## Formation energy and band gap of crystals that contain hydrogen

The formation energy and band gap of 16 crystals that contain hydrogen were computed at the r2SCAN level with the unnamed plane-wave code. The table below collects the results.

```
crystal      structure  formation energy (eV/atom)  band gap (eV)
BaH2              Pnma                       -0.64            3.3
InHO2           Pmn2_1                       -1.58            2.5
Li4HN           I4_1/a                       -0.46            2.5
NaCuH2O2            C2                       -1.02            2.3
KErZnH6           P3m1                       -0.27            0.2
K2Na2H4Se3S         Cm                       -0.77            3.1
Cs2AsPH4O8          Pm                       -1.71            5.1
Cd2HF3           Pn-3m                       -1.75            3.3
CdPb2H6         I4/mmm                        0.42            0.0
Cu2HN              R3m                        0.56            0.0
La2HSe2F         P-6m2                       -2.55            2.2
TiH2          fluorite                       -0.55            0.0
Li2PdH2         I4/mmm                       -0.47            0.0
MgH2SeO5          C2/c                       -1.42            4.6
K2Na2H4SeS3         Cm                       -0.82            3.5
KLuCdH6           P3m1                       -0.09            1.4
```

Formation energy and band gap tended to move in opposite directions: where the formation energy was higher, the band gap was mostly smaller. Against this tendency, the band gap of K2Na2H4SeS3 (3.5 eV) was larger than that of La2HSe2F (2.2 eV), even though its formation energy was higher (-0.82 eV/atom against -2.55 eV/atom). KLuCdH6 and TiH2 formed a further exception: KLuCdH6 had the higher formation energy of the two (-0.09 eV/atom against -0.55 eV/atom), yet its band gap of 1.4 eV was larger than the 0.0 eV of TiH2. The 4 crystals that contain oxygen had a mean band gap of 3.6 eV, the others one of 1.6 eV.